# Table of calculated electron affinity, minimum direct gap, ionisation energy and surface energy for films with (010) faces

Listed below are the electron affinity, minimum direct gap, ionisation energy and surface energy of 8 films with (010) faces, as calculated with LDA using Quantum ESPRESSO.

```
crystal	crystal structure	film	electron affinity (eV)	minimum direct gap (eV)	ionisation energy (eV)	surface energy (J/m²)
KNO3(010)	Pnma	5.3 Å	2.88	3.37	6.3	0.3
CsPbBr3(010)	Pnma	6.7 Å	2.72	3.30	6.0	0.3
Ta2O5(010)	Cmmm	6.5 Å	4.03	2.96	5.9	1.0
ScInN2(010)	Pmmn	4.5 Å	2.99	1.95	4.4	1.2
Al2Ga2InAs5(010)	Imm2	4.0 Å	4.06	1.36	5.4	0.7
ZnCd2Hg3Te6(010)	Cm	6.7 Å	4.06	1.34	5.4	0.3
AlIn2As2P(010)	Cm	8.3 Å	4.23	1.30	5.4	0.8
ZnCd2Te2S(010)	Imm2	6.5 Å	4.36	0.83	5.2	0.4
```

The minimum direct gap ranges from 0.83 eV for ZnCd2Te2S(010) to 3.37 eV for KNO3(010). Where the minimum direct gap is larger, the electron affinity is mostly smaller. An exception to this trend is KNO3(010): its minimum direct gap is larger than that of CsPbBr3(010) (3.37 eV vs 3.30 eV), yet its electron affinity is larger (2.88 eV vs 2.72 eV).